Calculated change in volume per atom, maximum gap near the Fermi level and maximum atomic spin moment of point defects in crystals that contain lead

The table below lists the change in volume per atom, maximum gap near the Fermi level and maximum atomic spin moment of 9 point defects in crystals that contain lead, all calculated with PBE in GPAW.

\begin{tabular}{lrrrrr}
\hline
crystal & crystal structure & defect & change in volume (\%) & max. gap near the Fermi level (eV) & max. spin moment of an atom (μB) \\
\hline
NbCoPb & Imm2 & 25\% Fe, +3\% biaxial strain in the (110) plane & 0.48 & 0.21 & 1.277 \\
SiPbB2O6 & R-3 & Sb-doped, cell of 40 atoms & 0.01 & 2.86 & 0.351 \\
PbClF & P4/nmm & 12.5\% In, −1.5\% biaxial strain in the (001) plane & -0.47 & 1.48 & 0.304 \\
PbICl & Pnma & Te-doped, cell of 24 atoms & 2.54 & 2.02 & 0.258 \\
PbF2 & fluorite & Ag-doped, cell of 24 atoms & -2.98 & 4.32 & 0.226 \\
PbTiO3 & P4mm & 25\% Sb & -0.51 & 2.05 & 0.215 \\
Li4PbSe2I2 & P4/mmm & 25\% S & -7.89 & 0.74 & 0.088 \\
Cs2PbCl6 & Fm-3m & Ga-doped, cell of 36 atoms & -1.60 & 2.27 & 0.067 \\
CsPb2Br5 & I4/mcm & Ba-doped, cell of 32 atoms & -1.40 & 2.97 & 0.059 \\
\hline
\end{tabular}

Of all the crystals here, Te-doped PbICl has the largest change in volume per atom (2.54 %), while Li4PbSe2I2 with 25% S has the smallest (−7.89 %). As a rule, though not without exceptions, the crystals whose maximum atomic spin moment is larger are also those whose change in volume per atom is larger. You can see an exception in Sb-doped SiPbB2O6 and Te-doped PbICl: Sb-doped SiPbB2O6 has the larger maximum atomic spin moment of the two, 0.351 μB compared with 0.258 μB, and still its change in volume per atom (0.01 %) is smaller than that of Te-doped PbICl (2.54 %). You will find one more exception when you look at Ag-doped PbF2 and Ba-doped CsPb2Br5: the maximum atomic spin moment of Ag-doped PbF2 is larger, 0.226 μB against 0.059 μB, while its change in volume per atom is still smaller, −2.98 % compared with −1.40 %.